Mean nearest-neighbour distance and surface energy across films that contain scandium

For 6 films that contain scandium, the table gives the mean nearest-neighbour distance and surface energy as calculated with SevenNet-l3i5 in SevenNet 0.13.0.

```json
[
  {"crystal": "YScInN3(110)", "crystal structure": "I4mm", "film": "7.0 Å", "mean nearest-neighbour distance (Å)": 2.27, "surface energy (J/m²)": 0.770},
  {"crystal": "Sc2Co(101)", "crystal structure": "I4/mcm", "film": "8.4 Å", "mean nearest-neighbour distance (Å)": 2.51, "surface energy (J/m²)": 0.844},
  {"crystal": "LaScO3(100)", "crystal structure": "Pnma", "film": "8.6 Å", "mean nearest-neighbour distance (Å)": 2.13, "surface energy (J/m²)": 0.997},
  {"crystal": "ScTaGe4(110)", "crystal structure": "F222", "film": "6.7 Å", "mean nearest-neighbour distance (Å)": 2.60, "surface energy (J/m²)": 1.110},
  {"crystal": "ScNiSb(110)", "crystal structure": "half-Heusler", "film": "6.4 Å", "mean nearest-neighbour distance (Å)": 2.60, "surface energy (J/m²)": 1.251},
  {"crystal": "ScInN2(010)", "crystal structure": "C2/m", "film": "4.9 Å", "mean nearest-neighbour distance (Å)": 2.19, "surface energy (J/m²)": 1.914}
]
```

We find no clear connection between the surface energy and the mean nearest-neighbour distance of these crystals.